**A table of minimum optical phonon frequency, Debye temperature and volume per atom for crystals of space group I-42m**

We report the minimum optical phonon frequency, Debye temperature and volume per atom of 7 crystals of space group I-42m, calculated at the PET-OMAD-S level with UPET.

```
crystal     min. optical phonon at Γ (cm⁻¹)  elastic Debye temperature (K)  volume per atom (Å³)
In4SbAs3                               47.2                         223.57                  29.7
Cu3SbTe4                               51.4                         184.21                  27.4
AlIn3As4                               51.6                         250.47                  26.8
Zn2InAgSe4                             48.5                         223.21                  24.7
Al4SbAs3                               81.6                         342.40                  24.3
Ga4SbAs3                               71.7                         298.93                  24.1
Li2ZnSnS4                              88.4                         288.63                  20.7
```

- A higher Debye temperature mostly goes with a higher minimum optical phonon frequency, though not in every case.
- This does not hold for In4SbAs3 and Cu3SbTe4: In4SbAs3 has the higher Debye temperature (223.57 K against 184.21 K), but its minimum optical phonon frequency is lower (47.2 cm⁻¹ against 51.4 cm⁻¹).
- The 4 crystals that contain arsenic have a mean Debye temperature of 278.84 K, the others 232.02 K.
- Among all entries, Al4SbAs3 has the highest Debye temperature at 342.40 K, while Cu3SbTe4 has the lowest at 184.21 K.
- Down the group in the series Al4SbAs3 342.40 K, Ga4SbAs3 298.93 K, In4SbAs3 223.57 K, Debye temperature falls at each step.